**Computed values of ionisation energy and band gap for films with (010) faces**

The table lists the ionisation energy and band gap of 7 films with (010) faces, as calculated with PBE in Quantum ESPRESSO.

```
crystal      crystal structure                   film  ionisation energy (eV)  band gap (eV)
TlAgTe(010)               Pnma                  4.9 Å                    3.69            0.5
SiGeSn(010)                 Cm        6.3 Å, H-capped                    4.75            1.3
SiO2(010)                    –  9 Å, O at the surface                    6.61            1.7
Ta2O5(010)                Pmmn                  6.6 Å                    5.62            2.0
SiGeO4(010)             P2_1/c                  6.6 Å                    8.46            2.9
YTaO4(010)                P2/c                  5.5 Å                    7.64            4.7
YF3(010)                  Pnma                 10.4 Å                    9.15            7.2
```

Where the band gap is larger, the ionisation energy is, as a rule, higher too. This tendency is not followed by Ta2O5(010) and SiO2(010). Although Ta2O5(010) has the larger band gap (2.0 eV against 1.7 eV), its ionisation energy is lower (5.62 eV against 6.61 eV). Of all entries, the band gap is largest for YF3(010) (7.2 eV) and smallest for TlAgTe(010) (0.5 eV).